**Crystals that contain oxygen compared by minimum direct gap, density and mean nearest-neighbour distance**

For 8 crystals that contain oxygen, minimum direct gap, density and mean nearest-neighbour distance were calculated with TM, using VASP 6.6.1. The results are collected below.

```
crystal         structure  minimum direct gap (eV)  density (g/cm³)  mean nearest-neighbour distance (Å)
LaSiO                R-3m                    0.794             5.10                               2.4017
TiGeO3   cubic perovskite                    2.091             4.84                               2.0934
KNbO3                 R3m                    3.392             4.57                               2.0658
HfTiO4             I4_1md                    2.599             6.98                               1.9779
TeO3                 R-3c                    1.634             6.38                               1.9327
TeO2             P4_12_12                    3.119             6.16                               1.9130
Ta2O5                C2/c                    3.462             8.74                               1.8928
GeO2               P3_121                    3.561             4.41                               1.7615
```

The minimum direct gap ranges from 0.794 eV for LaSiO to 3.561 eV for GeO2. Crystals with larger mean nearest-neighbour distances mostly have smaller minimum direct gaps. KNbO3 and TeO3 go against this. KNbO3 has the larger mean nearest-neighbour distance (2.0658 Å against 1.9327 Å), yet its minimum direct gap, 3.392 eV, is larger than that of TeO3, 1.634 eV. The mean nearest-neighbour distance hardly separates TeO3 (1.9327 Å) from TeO2 (1.9130 Å), while the minimum direct gap does, with 1.634 eV against 3.119 eV.